Table of elastic constant C44, elastic constant C11 and formation energy for crystals of two elements

MACE-MPA-0 calculations in MACE give the elastic constant C44, elastic constant C11 and formation energy shown below for 9 crystals of two elements.

\begin{tabular}{lrrrr}
\hline
crystal & structure & C44 (GPa) & C11 (GPa) & formation energy (eV/atom) \\
\hline
Al3Ge2 & P4/mbm & 17.2 & 35.3 & 0.1643 \\
CoCu & I4\_1/amd & 105.2 & 209.9 & 0.1540 \\
PtW3 & Cu3Au type & 106.8 & 406.0 & -0.0123 \\
MnCo & CsCl type & 139.9 & 271.8 & -0.0613 \\
Nb3Sb2 & R-3m & 9.5 & 172.2 & -0.1515 \\
Al2Ni & I4/mmm & 96.6 & 131.8 & -0.3808 \\
La3Pb & Cu3Au type & 30.4 & 53.9 & -0.3934 \\
ThNi2 & P6/mmm & 12.0 & 133.5 & -0.4322 \\
GaN & zinc blende & 149.6 & 222.1 & -0.5227 \\
\hline
\end{tabular}

The elastic constant C11 spans from 35.3 GPa for Al3Ge2 to 406.0 GPa for PtW3. Crystals whose elastic constant C11 is higher tend to have a higher elastic constant C44 as well. Compared with La3Pb, Nb3Sb2 has a higher elastic constant C11 (172.2 GPa, 53.9 GPa) and still a lower elastic constant C44 (9.5 GPa, 30.4 GPa). Compared with GaN, PtW3 too has a higher elastic constant C11 (406.0 GPa to 222.1 GPa) and yet a lower elastic constant C44 (106.8 GPa to 149.6 GPa). With almost equal elastic constants C11 of 131.8 GPa and 133.5 GPa, Al2Ni and ThNi2 still differ clearly in elastic constant C44: 96.6 GPa against 12.0 GPa.